Band gaps of crystals that contain cadmium

We consider 10 crystals that contain cadmium. Their band gaps were calculated at the r2SCAN+D3(BJ) level with VASP and are listed in the table. The calculations start from structures that had been relaxed with r2SCAN. The mean atomic mass is given for reference and follows from the formula, not from the calculations.

| crystal | structure | band gap (eV) | mean atomic mass (u) |
|---|---|---|---|
| Zn3CdS4 | Pmm2 | 2.25 | 54.6 |
| Cd2Ge2N3Cl3 | R3 | 1.45 | 51.8 |
| Cd3Se2S | I-4m2 | 1.15 | 87.9 |
| Cd4TeSe2S | Pmm2 | 0.83 | 95.9 |
| CdSnP2 | I-42d | 0.79 | 73.3 |
| Cd2Sn2AsP3 | C2 | 0.57 | 78.8 |
| Cd5Te2SeS2 | R3m | 0.44 | 96.0 |
| CdSnAsP | I2_12_12_1 | 0.36 | 84.3 |
| CdSnBiSb | I2_12_12_1 | 0.00 | 140.5 |
| CdHg3TeSeS2 | Amm2 | 0.00 | 123.1 |

A larger band gap is mostly accompanied by a lower mean atomic mass in this set, though not in every case. Compared with CdSnP2, Cd3Se2S has a larger band gap (1.15 eV versus 0.79 eV) but a mean atomic mass that is higher (87.9 u versus 73.3 u), contrary to the general tendency.